Calculated density of states near the Fermi level and work function for films that contain oxygen

The table below lists the density of states near the Fermi level and work function of 9 films that contain oxygen, all calculated with vdW-DF2 in SIESTA. The crystal structures were relaxed beforehand with PBEsol, not with the method used for these values.

| crystal | crystal structure | film | DOS within 0.2 eV of the Fermi level (states/eV per atom) | work function (eV) |
|---|---|---|---|---|
| V5S2O8(100) | – | 11 Å, S at the surface | 0.420 | 5.977 |
| VO2(100) | P4_2/mnm | 6.8 Å | 0.381 | 5.947 |
| CuO(101) | P4_2/mmc | 10.1 Å | 0.582 | 5.774 |
| V5Se2O8(100) | – | 11 Å, Se at the surface | 0.463 | 5.441 |
| WMoO5(010) | Amm2 | 9.3 Å | 0.324 | 4.232 |
| Nb4SbO5(110) | – | 10 Å, Sb at the surface | 0.547 | 4.182 |
| Nb4WO5(110) | – | 10 Å, W at the surface | 0.649 | 4.106 |
| TaNb4O5(110) | – | 10 Å, Ta at the surface | 0.615 | 3.417 |
| NbO(110) | – | 10 Å, Nb at the surface | 0.630 | 3.199 |

- In this set, V5S2O8(100) has the largest work function, 5.977 eV, and NbO(110) the smallest, 3.199 eV.
- As a rough rule, crystals with a higher density of states near the Fermi level here tend to have a smaller work function, though not in every case.
- V5S2O8(100) and WMoO5(010) go against the trend. The density of states near the Fermi level is higher for V5S2O8(100) (0.420 states/eV per atom versus 0.324 states/eV per atom), but the work function of V5S2O8(100) (5.977 eV) is larger than that of WMoO5(010) (4.232 eV).
- Averaged over the 4 crystals that contain niobium, the work function comes to 3.726 eV, compared with 5.474 eV for the remaining ones.